Below are minimum direct gaps of 9 crystals of space group Cmmm that contain oxygen, calculated with MS2 using VASP. The crystal structures used here were relaxed with PBE first. Only the mean atomic mass is not a calculated value. It follows from the formula.

```
crystal    mean atomic mass (u)  minimum direct gap (eV)
HfSiO4                     45.1                    2.021
ZrGeO4                     38.0                    1.587
HfGeO4                     52.5                    1.754
TiSiO4                     23.3                    1.456
TaSbO4                     61.1                    1.006
BaCaZr2O6                  45.6                    3.631
W2MoO9                     50.6                    1.105
TiGeO4                     30.7                    1.569
Ta2O5                      63.1                    2.895
```

Here the mean atomic mass and the minimum direct gap look unrelated. Down the group, the minimum direct gap goes up step by step (TiGeO4 1.569 eV, ZrGeO4 1.587 eV, HfGeO4 1.754 eV).